### Crystals that contain sulfur: minimum optical phonon frequency, mean nearest-neighbour distance, maximum zone-centre phonon frequency without LO shift and formation energy

For 10 crystals that contain sulfur, the table gives minimum optical phonon frequency, mean nearest-neighbour distance, maximum zone-centre phonon frequency without LO shift and formation energy. Everything in it was computed with MACE-MPA-0 in MACE 0.3.16.

| crystal | structure | min. optical phonon at Γ (cm⁻¹) | mean nearest-neighbour distance (Å) | max. phonon at Γ, no LO shift (cm⁻¹) | formation energy (eV/atom) |
|---|---|---|---|---|---|
| SrCuBiS3 | Cmcm | 25.05 | 2.5626 | 280 | -0.9001 |
| Mg4TeS3 | P3m1 | 38.94 | 2.5179 | 363 | -1.2467 |
| Sc2AlGaS5O | Cm | -135.96 | 2.2600 | 532 | -1.5524 |
| Pb5Se3S2 | I4/mmm | -46.03 | 3.0202 | 221 | -0.5586 |
| BeCdSeS | P3m1 | 90.27 | 2.3053 | 517 | -0.5821 |
| InAgSO | R3m | 46.56 | 2.4763 | 308 | -0.6081 |
| InSbS4 | Cmmm | -88.21 | 2.5309 | 311 | -0.0811 |
| Mg6CdS7 | R-3m | 50.58 | 2.6163 | 388 | -1.2907 |
| NbAg3S4 | P-43m | 42.00 | 2.4345 | 374 | -0.4757 |
| SrSnS2 | Pmm2 | -96.83 | 2.8720 | 203 | -1.2829 |

At the top end for formation energy is InSbS4 with -0.0811 eV/atom. At the bottom is Sc2AlGaS5O with -1.5524 eV/atom. As far as this table goes, the formation energy doesn't follow the maximum zone-centre phonon frequency without LO shift in any consistent way. In the table, a frequency with a minus sign is an imaginary frequency. Where one shows up, the structure is not stable in the form it was computed in.